Crystals of space group P-3m1 that contain selenium: density and lattice parameter a

We calculated the density and lattice parameter a of 6 crystals of space group P-3m1 that contain selenium with CHGNet 0.3.0, using the chgnet package. The results are summarized in the table. Unlike the other columns, the mean atomic mass is taken from the formula, not calculated.

```
crystal   mean atomic mass (u)  density (g/cm³)  a (Å)
Y2SeO2                    57.8             5.38   3.84
Gd2SeO2                   85.1             7.65   3.90
Sn3Se2S                   91.0             5.63   4.24
Pb3Se2S                  135.3             7.72   4.34
Y2Se3                     82.9             5.17   4.51
Pb3Te2Se                 159.3             7.86   4.56
```

Crystals with a higher mean atomic mass tend to have a larger lattice parameter a as well. For Sn3Se2S and Y2Se3, the relation is reversed. The mean atomic mass of Sn3Se2S is higher (91.0 u against 82.9 u), but its lattice parameter a is smaller (4.24 Å against 4.51 Å). At 4.56 Å, the lattice parameter a of Pb3Te2Se is the largest in the set. At the other end is Y2SeO2, with 3.84 Å.